The table lists minimum direct gaps for 11 crystals of space group R3m, calculated with LDA in CP2K 2026.2. Relaxation of the structures had been done earlier, with r2SCAN. Unlike the other columns, the mean atomic mass is fixed by the formula alone.

```json
[
  {"crystal": "Al3Ga2As5", "mean atomic mass (u)": 60, "minimum direct gap (eV)": 0.9},
  {"crystal": "Si6SnC7", "mean atomic mass (u)": 27, "minimum direct gap (eV)": 2.4},
  {"crystal": "CdS", "mean atomic mass (u)": 72, "minimum direct gap (eV)": 0.8},
  {"crystal": "Al4As3P", "mean atomic mass (u)": 45, "minimum direct gap (eV)": 2.0},
  {"crystal": "Al3Ga2Sb5", "mean atomic mass (u)": 83, "minimum direct gap (eV)": 0.4},
  {"crystal": "Al2B3N5", "mean atomic mass (u)": 16, "minimum direct gap (eV)": 3.8},
  {"crystal": "Al5Sb3P2", "mean atomic mass (u)": 56, "minimum direct gap (eV)": 0.3},
  {"crystal": "AlInO3", "mean atomic mass (u)": 38, "minimum direct gap (eV)": 2.4},
  {"crystal": "GaB4N5", "mean atomic mass (u)": 18, "minimum direct gap (eV)": 3.0},
  {"crystal": "Sc2Al3In2N7", "mean atomic mass (u)": 36, "minimum direct gap (eV)": 1.4},
  {"crystal": "Al3Ga2P5", "mean atomic mass (u)": 38, "minimum direct gap (eV)": 1.8}
]
```

On the whole, the mean atomic mass is lower for crystals whose minimum direct gap is larger. The tendency fails for CdS compared with Al5Sb3P2. Its minimum direct gap is larger (0.8 eV against 0.3 eV), but its mean atomic mass is higher (72 u against 56 u). The same deviation occurs for Al4As3P and Sc2Al3In2N7. With 2.0 eV against 1.4 eV, Al4As3P has the larger minimum direct gap, yet its mean atomic mass of 45 u is higher than the 36 u of Sc2Al3In2N7.